## Crystals of three elements compared by formation energy, effective hole mass and mean nearest-neighbour distance

The table below lists the calculated formation energy, effective hole mass and mean nearest-neighbour distance of 6 crystals of three elements. All values were obtained with LDA in GPAW.

```
crystal     structure  formation energy (eV/atom)  hole mass (mₑ)  mean nearest-neighbour distance (Å)
HfNiGe   half-Heusler                       −0.84           0.546                               2.4841
GaInSe2         P-3m1                       −0.50           0.120                               2.5304
GaInS2          P-6m2                       −0.65           0.288                               2.4138
Li2HF            C2/m                       −1.81           1.370                               1.9704
Ca2AsCl          R-3m                       −1.79           0.531                               2.8618
Li2PtH4        I4/mmm                       −0.52           1.007                               1.7909
```

There is a general tendency for the effective hole mass to be smaller in crystals whose mean nearest-neighbour distance is larger. An exception is found in HfNiGe and GaInS2. The mean nearest-neighbour distance is 2.4841 Å for HfNiGe and 2.4138 Å for GaInS2, so HfNiGe has the larger mean nearest-neighbour distance, while its effective hole mass, 0.546 mₑ, is larger than that of GaInS2, 0.288 mₑ. The mean nearest-neighbour distance ranges from 1.7909 Å for Li2PtH4 to 2.8618 Å for Ca2AsCl.